## Calculated distance to the site's neighbours and change in volume per atom for point defects in crystals that contain nitrogen

This table holds distance to the site's neighbours and change in volume per atom for 10 point defects in crystals that contain nitrogen. The values come from HSE06 calculations run in VASP 6.6.1.

```
crystal  crystal structure                      defect  mean distance to neighbours (Å)  change in volume (%)
Mg3BN3              P4/mmm   C-doped, cell of 56 atoms                            2.178                 0.846
LuYN2                P-3m1                     16.7% S                            2.743                 6.605
Si2N2O              Cmc2_1                      25% Sb                            2.464                 5.299
Hf3N4                I-43d  La-doped, cell of 28 atoms                            2.471                 4.391
TiN              rock salt                    12.5% Sc                            2.158                 2.378
Mg2PN3              Cmc2_1                      25% As                            1.779                 2.841
Ti4AlN3           P6_3/mmc                     16.7% C                            2.115                 0.835
PtN2                  Pa-3  Au-doped, cell of 24 atoms                            2.142                 1.939
GaN              rock salt                    6.25% Co                            2.049                -1.118
GeN2                  Pa-3   P-doped, cell of 24 atoms                            1.985                 0.152
```

Of all entries, LuYN2 with 16.7% S has the largest change in volume per atom (6.605 %) and GaN with 6.25% Co the smallest change in volume per atom (-1.118 %). There is a tendency for the change in volume per atom to be larger in crystals whose distance to the site's neighbours is larger. An exception appears with C-doped Mg3BN3 (distance to the site's neighbours 2.178 Å, change in volume per atom 0.846 %) and Mg2PN3 with 25% As (distance to the site's neighbours 1.779 Å, change in volume per atom 2.841 %): the crystal with the larger distance to the site's neighbours, C-doped Mg3BN3, has the smaller change in volume per atom.